In this example we computed the band gap and maximum zone-centre phonon frequency without LO shift of 10 crystals of three elements. Every calculation used r2SCAN and was run in the unnamed code.

\begin{tabular}{lrrr}
\hline
crystal & structure & band gap (eV) & max. phonon at Γ, no LO shift (cm⁻¹) \\
\hline
Sn2TeS & P4/mmm & 0.0 & 98.4 \\
BaPtSi3 & I4mm & 0.0 & 349.5 \\
CuIrW2 & Pmm2 & 0.0 & 230.3 \\
Na2PtO2 & Immm & 2.0 & 557.6 \\
Mg3ZnO4 & P4/mmm & 3.4 & 622.0 \\
TaBO4 & I4\_1/amd & 4.0 & 1003.9 \\
K3I2Cl & P-3m1 & 4.5 & 152.7 \\
SrTiO3 & P2\_1/m & 4.5 & 842.0 \\
SiGeO4 & C222\_1 & 5.2 & 1120.2 \\
Ba3Ta2O8 & R-3m & 5.2 & 879.2 \\
\hline
\end{tabular}

As a rule, a larger band gap went along with a higher maximum zone-centre phonon frequency without LO shift in this table. The rule was a tendency, and it had exceptions. Not all crystals followed this. Compared with Na2PtO2, K3I2Cl had a larger band gap, 4.5 eV against 2.0 eV, and still a lower maximum zone-centre phonon frequency without LO shift, 152.7 cm⁻¹ against 557.6 cm⁻¹. Of all the crystals, SiGeO4 had the highest maximum zone-centre phonon frequency without LO shift (1120.2 cm⁻¹), while Sn2TeS had the lowest (98.4 cm⁻¹). Averaged over the 6 crystals that contain oxygen, the maximum zone-centre phonon frequency without LO shift was 837.5 cm⁻¹. Averaged over the others, it was 207.7 cm⁻¹.